Table of band gaps for crystals of space group P3m1

For 13 crystals of space group P3m1, the band gaps below were calculated with vdW-DF-C09 in SIESTA. Structure relaxation was done separately, with r2SCAN. The mean atomic mass is not a calculated result but follows from the formula.

| crystal | band gap (eV) | mean atomic mass (u) |
|---|---|---|
| ScAlBN3 | 2.652 | 20.79 |
| ZrHf3Re8 | 0.000 | 176.36 |
| Ir7Si2Ge2 | 0.000 | 140.63 |
| KLaMgH6 | 2.742 | 23.15 |
| GaB2N3 | 2.714 | 22.23 |
| MgZnSe2 | 1.794 | 61.91 |
| Ni7Si2Ge2 | 0.000 | 55.66 |
| Hf3TiAl2C2 | 0.000 | 82.67 |
| Zr3HfRe8 | 0.000 | 161.82 |
| Al5GaN6 | 3.599 | 24.06 |
| Al2Ga3InAs6 | 0.343 | 68.96 |
| AlB2N3 | 3.056 | 15.10 |
| In3Ni2Cu3Pd4 | 0.000 | 89.85 |

The band gap averages 3.005 eV over the 4 crystals that contain nitrogen and 0.542 eV over all others. The mean atomic mass tends to be lower where the band gap is larger. Compare Al5GaN6 and ScAlBN3: the band gap is 3.599 eV against 2.652 eV, the mean atomic mass 24.06 u against 20.79 u, so Al5GaN6 combines a larger band gap with a mean atomic mass that is higher.

These results do not establish that each crystal can be made, and some of them exist only on paper.